**Overview of the calculated band gap, density and mean nearest-neighbour distance of crystals that contain tellurium**

The table collects the calculated band gap, density and mean nearest-neighbour distance of 13 crystals that contain tellurium, obtained with r2SCAN as implemented in VASP.

```
crystal,structure,band gap (eV),density (g/cm³),mean nearest-neighbour distance (Å)
Mn3TeO6,R-3,0.6,5.33,1.9828
AlGaTeSeS,Cc,2.3,4.07,2.3760
Cd2TeS,I-42d,1.2,5.33,2.6314
MgHgTeSe,P3m1,0.3,5.70,2.6571
Al4TeS3,Pm-3m,0.0,3.55,2.6878
Cd6Te4SeS,C222,1.0,5.54,2.7158
Na2Li2TeSe3,P3m1,0.4,3.68,2.7236
PdPtTe4,P2_1/c,0.0,9.12,2.7326
ZnCdHgTe3,P3m1,0.5,6.37,2.7460
AgInTe2,P-42_1m,0.0,6.83,2.8815
Sn2BiSb3Te8,Pm,0.0,6.59,2.9768
EuTe,rock salt,0.0,6.64,3.2692
SrPbTe2,R-3m,2.0,6.24,3.3081
```

A broad positive relation between mean nearest-neighbour distance and density is seen: the crystals with a larger mean nearest-neighbour distance mostly show a higher density. Counter to the trend, SrPbTe2 shows a density of 6.24 g/cm³, which is lower than the 9.12 g/cm³ found for PdPtTe4, even though SrPbTe2 has the larger mean nearest-neighbour distance (3.3081 Å against 2.7326 Å). The density of Cd6Te4SeS is 5.54 g/cm³, that of PdPtTe4 is 9.12 g/cm³, although their mean nearest-neighbour distances are close, at 2.7158 Å and 2.7326 Å. Values of the mean nearest-neighbour distance range from 1.9828 Å for Mn3TeO6 to 3.3081 Å for SrPbTe2.